I ran PET-OMat-S+D3(BJ) calculations in UPET for 9 crystals of space group R-3 that contain sulfur and collected their density and lattice parameter a in the table below. Mean atomic masses are taken from the formulas, not from the calculations.

\begin{tabular}{lrrr}
\hline
crystal & mean atomic mass (u) & density (g/cm³) & a (Å) \\
\hline
YScB2S6 & 34.8 & 2.88 & 6.02 \\
ScInB2S6 & 37.4 & 3.27 & 5.96 \\
LaScB2S6 & 39.8 & 3.07 & 6.10 \\
LuScB2S6 & 43.4 & 3.68 & 5.99 \\
ZnSnS3 & 56.1 & 4.44 & 6.38 \\
CdSnS3 & 65.5 & 4.93 & 6.58 \\
HfSn2S6 & 67.6 & 5.02 & 6.34 \\
ZrHf2S6 & 71.2 & 5.47 & 6.27 \\
HgSnS3 & 83.1 & 6.09 & 6.58 \\
\hline
\end{tabular}

Taking only the 4 crystals that contain boron, I get a mean lattice parameter a of 6.02 Å, compared with 6.43 Å for all other entries. The data show a positive link between mean atomic mass and lattice parameter a, although some crystals may not follow it. One exception is ZrHf2S6: its mean atomic mass is higher than that of ZnSnS3 (71.2 u against 56.1 u), yet its lattice parameter a is smaller (6.27 Å against 6.38 Å). These results say nothing about whether each crystal can be made. Some of the listed ones exist only on paper.